The data cover 10 crystals of space group R3m that contain sulfur. For each one the table gives the refractive index, minimum direct gap and transverse speed of sound. We calculated them with PBEsol, using VASP 6.6.1.

```
crystal    long-wavelength refractive index  minimum direct gap (eV)  transverse speed of sound (km/s)
ZnBeS2                                  2.4                     3.20                              3.61
Zn2BeS3                                 2.4                     2.78                              3.26
ZnBe3SeS3                               2.4                     2.61                              3.83
Mg2SeS                                  2.1                     2.60                              2.46
Be3CdSe3S                               2.5                     2.52                              2.81
BeCdSeS                                 2.5                     1.86                              2.42
AlCdPS                                  2.7                     1.79                              2.85
Zn2SeS                                  2.6                     1.43                              2.55
KNbS3                                   3.6                     1.39                              2.38
MgCd3SeS3                               2.4                     1.35                              1.94
```

As a rule of thumb, a larger minimum direct gap comes with a higher transverse speed of sound in this table. Some crystals do not follow it. One exception is Mg2SeS. It has a larger minimum direct gap than AlCdPS (2.60 eV against 1.79 eV), but its transverse speed of sound is lower (2.46 km/s against 2.85 km/s). BeCdSeS and Zn2SeS are another exception. BeCdSeS has the larger minimum direct gap (1.86 eV against 1.43 eV), but its transverse speed of sound is lower: 2.42 km/s against 2.55 km/s. The highest transverse speed of sound belongs to ZnBe3SeS3 (3.83 km/s). The lowest transverse speed of sound belongs to MgCd3SeS3 (1.94 km/s).

Whether a crystal can be made is not shown by these calculations. Some entries are known only in theory.